The table lists the electron affinity and minimum direct gap of 9 films with (110) faces, calculated with HSE06@PBE in GPAW. The structures used here were first relaxed with PBE.

```
crystal       crystal structure                    film  electron affinity (eV)  minimum direct gap (eV)
SnPbTe2(110)             P4/mmm                  16.2 Å                   3.645                    0.689
Ca3BN3(110)              P4/mmm                  12.6 Å                   1.782                    1.738
CdSe(110)                     –  9 Å, Se at the surface                   4.237                    2.051
BP(110)                       –  10 Å, P at the surface                   4.769                    2.346
BaSe(110)             rock salt                   9.4 Å                   1.745                    2.888
ZnS(110)            zinc blende                  11.6 Å                   3.497                    3.407
CaO(110)              rock salt                   6.8 Å                   1.296                    3.660
SiO2(110)                   I-4                   6.3 Å                   4.274                    5.272
NaCl(110)             rock salt                   4.0 Å                   1.807                    5.774
```

Across these crystals, the minimum direct gap does not follow the electron affinity in any clear way. CdSe(110) (4.237 eV) and SiO2(110) (4.274 eV) match in electron affinity. Their minimum direct gap differs: 2.051 eV for CdSe(110), 5.272 eV for SiO2(110). NaCl(110) has the largest minimum direct gap in the table (5.774 eV), and SnPbTe2(110) has the smallest minimum direct gap (0.689 eV).